# Calculated ionisation energy, minimum direct gap and electron affinity for films with (11-20) faces

Calculations with PBE+D4 in CP2K supplied the ionisation energy, minimum direct gap and electron affinity shown for the 17 films with (11-20) faces in this table. Before these calculations, each structure was relaxed with PBE.

| crystal | crystal structure | film | ionisation energy (eV) | minimum direct gap (eV) | electron affinity (eV) |
|---|---|---|---|---|---|
| SrMg2Bi2(11-20) | P-3m1 | 4.8 Å | 4.6 | 1.38 | 3.2 |
| BaCd2Sb2(11-20) | P-3m1 | 4.9 Å | 4.1 | 1.23 | 3.0 |
| AlGaPN(11-20) | R3m | 7.0 Å | 4.8 | 0.72 | 4.1 |
| Al4SbAs2P(11-20) | – | 8 Å, Sb at the surface | 5.3 | 1.25 | 4.3 |
| Al2CS(11-20) | R-3m | 9.6 Å | 4.8 | 0.48 | 4.6 |
| GaCuAsBr(11-20) | R3m | 4.1 Å | 5.3 | 1.74 | 3.5 |
| BaMg2P2(11-20) | P-3m1 | 6.6 Å | 3.9 | 1.10 | 3.1 |
| NaAuTe(11-20) | P6_3/mmc | 9.4 Å | 5.1 | 2.03 | 3.2 |
| Al5As3P2(11-20) | R3m | 8.0 Å | 5.4 | 1.49 | 4.2 |
| TeO3(11-20) | R-3c | 10.1 Å | 8.7 | 0.16 | 8.5 |
| Sb(11-20) | R-3m | 6.6 Å | 4.8 | 0.42 | 4.5 |
| MgHg2SeS2(11-20) | P3m1 | 4.3 Å | 6.0 | 2.14 | 3.9 |
| AlGa2As3(11-20) | P3m1 | 6.1 Å | 5.0 | 0.65 | 4.6 |
| Hg2SeS(11-20) | P3m1 | 8.7 Å | 5.6 | 0.91 | 4.7 |
| GaBPN(11-20) | R3m | 8.0 Å | 5.2 | 0.86 | 4.3 |
| LuAlO3(11-20) | R3c | 7.9 Å | 6.1 | 3.58 | 2.5 |
| HgCdSe2(11-20) | P3m1 | 6.6 Å | 5.7 | 1.46 | 4.2 |

Of the crystals in the table, LuAlO3(11-20) has the largest minimum direct gap, at 3.58 eV, and TeO3(11-20) has the smallest, at 0.16 eV. Crystals with a larger electron affinity tend to have a smaller minimum direct gap, though the trend is not strict. Among the crystals that break the pattern are Al5As3P2(11-20) and BaMg2P2(11-20), where a larger electron affinity for Al5As3P2(11-20) (4.2 eV against 3.1 eV) goes with a larger minimum direct gap (1.49 eV against 1.10 eV). The same pattern is broken again by MgHg2SeS2(11-20) and BaCd2Sb2(11-20). Here MgHg2SeS2(11-20) shows the larger electron affinity (3.9 eV, while BaCd2Sb2(11-20) has 3.0 eV), and still the minimum direct gap of MgHg2SeS2(11-20), 2.14 eV, is larger than the 1.23 eV of BaCd2Sb2(11-20).